### Densities of states near the Fermi level in crystals that contain cobalt, calculated values

Calculated data: densities of states near the Fermi level of 16 crystals that contain cobalt. Method: PBE. Program: CP2K. The calculations use structures relaxed beforehand with PBEsol. The mean atomic mass is given for reference. It follows directly from the formula.

| crystal | structure | DOS within 0.2 eV of the Fermi level (states/eV per atom) | mean atomic mass (u) |
|---|---|---|---|
| CoMo2 | I4/mcm | 1.046 | 83.61 |
| TiAl2Co | R3m | 0.957 | 40.19 |
| CoCu | R-3m | 0.842 | 61.24 |
| Al2CoNi | P2_1 | 0.770 | 42.90 |
| Fe3CoB2 | Fmm2 | 0.717 | 41.35 |
| SrCo2As2 | I4/mmm | 0.664 | 71.07 |
| Sr2CoTeO6 | I4/m | 0.526 | 45.78 |
| ZnCoTe2 | R3m | 0.498 | 94.88 |
| CoNiB2 | C2/m | 0.481 | 34.81 |
| CoCuAgSn | Pmm2 | 0.455 | 87.26 |
| Ti2AlCo4Ag | Cmmm | 0.442 | 58.29 |
| CoNi2RuGe4 | Pm | 0.406 | 70.99 |
| CoPtSiGe | P2_1 | 0.385 | 88.68 |
| Al3CoPtIr | P4mm | 0.377 | 87.86 |
| La2CoO4 | I4/mmm | 0.331 | 57.25 |
| CoNi2Si6 | P-3m1 | 0.175 | 38.31 |

Sorting by mean atomic mass does not put the density of states near the Fermi level in any clear order. The highest density of states near the Fermi level is that of CoMo2, at 1.046 states/eV per atom. The lowest density of states near the Fermi level is that of CoNi2Si6, at 0.175 states/eV per atom.